The outward shift of the neighbours and maximum shift of a host atom given here for 9 point defects in crystals that contain nitrogen are calculated values, obtained with PBEsol in VASP.

```
crystal	crystal structure	defect	mean outward shift of neighbours (Å)	max. shift of a host atom (Å)
AlGa3AsN3	P3m1	Ga vacancy (next to 4 N), cell of 31 atoms	0.14	0.57
Mg2SiSnN4	I-4	N vacancy, cell of 31 atoms	0.10	0.20
YSc3InN5	Imm2	Sc vacancy (site 2 of 3), cell of 29 atoms	0.17	0.19
GaAl3N4	C222	Ga vacancy, −2.4% biaxial strain in the (110) plane, cell of 31 atoms	0.13	0.13
TaWN2	Pmm2	Ta vacancy, cell of 31 atoms	0.06	0.10
ZrTiNO	R3m	Ti-on-Zr antisite, cell of 28 atoms	-0.07	0.09
Sc3AlN4	Pmmm	Sc-on-Al antisite, +0.75% biaxial strain in the (100) plane, cell of 32 atoms	0.06	0.07
Ta5NbC3N3	Imm2	C-on-N antisite (next to 5 Ta), cell of 36 atoms	0.00	0.06
Zr4CN3	Pm-3m	C-on-N antisite, cell of 32 atoms	-0.01	0.02
```

A general tendency is observed for the maximum shift of a host atom and the outward shift of the neighbours to rise together. An exception is formed by the Ti-on-Zr antisite in ZrTiNO and the C-on-N antisite in Ta5NbC3N3: the Ti-on-Zr antisite in ZrTiNO has the larger maximum shift of a host atom (0.09 Å against 0.06 Å), yet its outward shift of the neighbours is smaller (-0.07 Å against 0.00 Å).